We calculate the minimum direct gaps of 16 crystals that contain nitrogen with PBE, running Quantum ESPRESSO, and collect the results in this table. The mean atomic mass column needs only the formula of each crystal, not a calculation.

| crystal | structure | mean atomic mass (u) | minimum direct gap (eV) |
|---|---|---|---|
| ScAl4BN6 | P3m1 | 21 | 3.10 |
| Al2InN3 | Immm | 35 | 2.37 |
| HfSi2Ge3N8 | Pm | 40 | 2.30 |
| KSbN2O8 | R-3 | 26 | 2.25 |
| Y3SiBrN4 | P-43m | 48 | 2.16 |
| Zr2N2O | Cc | 45 | 2.08 |
| Mg7SiN6 | Ibam | 20 | 1.75 |
| Ba2NF | P-3m1 | 77 | 1.67 |
| YAl2N3 | P-3m1 | 31 | 1.47 |
| Y4GaN5 | R3m | 50 | 1.29 |
| ScAlN2 | Pmmn | 25 | 0.95 |
| GaBPN | R3m | 31 | 0.69 |
| InBN2 | Pmmn | 38 | 0.52 |
| Sr6BiPN2 | Fm-3m | 79 | 0.45 |
| Sc3AlN4 | I4/mmm | 27 | 0.41 |
| YAlN2 | P4/mmm | 36 | 0.33 |

The mean atomic mass varies without any clear dependence on the minimum direct gap.